Results for point defects in crystals that contain tungsten: distance to the site's neighbours, maximum gap near the Fermi level and maximum atomic spin moment

The calculations used PBEsol as implemented in VASP 6.6.1. They were carried out for 8 point defects in crystals that contain tungsten. The table gives the resulting distance to the site's neighbours, maximum gap near the Fermi level and maximum atomic spin moment.

| crystal | crystal structure | defect | mean distance to neighbours (Å) | max. gap near the Fermi level (eV) | max. spin moment of an atom (μB) |
|---|---|---|---|---|---|
| MgZnW2O8 | P2 | V-doped, cell of 24 atoms | 1.92 | 2.57 | 0.151 |
| Ba2ZnWO6 | Fm-3m | Ta-doped, cell of 40 atoms | 1.99 | 2.83 | 0.075 |
| K2WO4 | C2/m | Ta-doped, cell of 28 atoms | 1.86 | 4.26 | 0.212 |
| BaSrNiWO6 | F-43m | Rb-doped, cell of 40 atoms | 2.83 | 0.58 | 1.397 |
| W2MoSe3S3 | – | Br-doped, sheet, cell of 27 atoms | 2.66 | 1.31 | 0.324 |
| WO3 | P4/ncc | 8.33% N | 1.81 | 0.31 | 0.379 |
| TiWO5 | Cc | Ta-doped, cell of 28 atoms | 1.99 | 1.99 | 0.187 |
| ZnWO4 | P2/c | Bi-doped, cell of 24 atoms | 2.29 | 2.20 | 0.231 |

Where the maximum gap near the Fermi level is larger, the maximum atomic spin moment is mostly smaller. Ta-doped K2WO4 and V-doped MgZnW2O8 go against this tendency. Ta-doped K2WO4 has the larger maximum gap near the Fermi level, 4.26 eV against 2.57 eV. Yet its maximum atomic spin moment is larger, 0.212 μB against 0.151 μB. The largest maximum atomic spin moment in the table belongs to Rb-doped BaSrNiWO6, with 1.397 μB. The smallest belongs to Ta-doped Ba2ZnWO6, with 0.075 μB.